# Data brief on point defects in crystals that contain oxygen: substitution energy, maximum atomic spin moment and gap between filled and empty levels

For 8 point defects in crystals that contain oxygen, I give the substitution energy, maximum atomic spin moment and gap between filled and empty levels below. These are calculated values, obtained with PBE as implemented in VASP.

```
crystal    crystal structure                      defect  substitution energy (eV)  max. spin moment of an atom (μB)  gap between filled and empty levels (eV)
HfSi2SnO8              I-4m2   V-doped, cell of 48 atoms                    −1.123                               1.0                                      0.89
AlBO3                   R-3c  Pb-doped, cell of 40 atoms                     7.008                               0.3                                      0.16
Al3GaO6                   R3  Pb-doped, cell of 40 atoms                     8.023                               0.3                                      0.05
GaInO3              P6_3/mmc  Cd-doped, cell of 30 atoms                     3.649                               0.1                                      0.02
BaSrTi2O6               P4mm  Fe-doped, cell of 30 atoms                     6.462                               3.1                                      0.00
GeSn3O8                 Pmmm   P-doped, cell of 24 atoms                     5.411                               0.3                                      0.00
LaFe2BiO6                 R3  Cd-doped, cell of 30 atoms                     1.678                               3.8                                      0.00
HfGeO4                I4_1/a  In-doped, cell of 24 atoms                     2.739                               0.1                                      0.00
```

There is no evident trend connecting the gap between filled and empty levels with the maximum atomic spin moment in these data.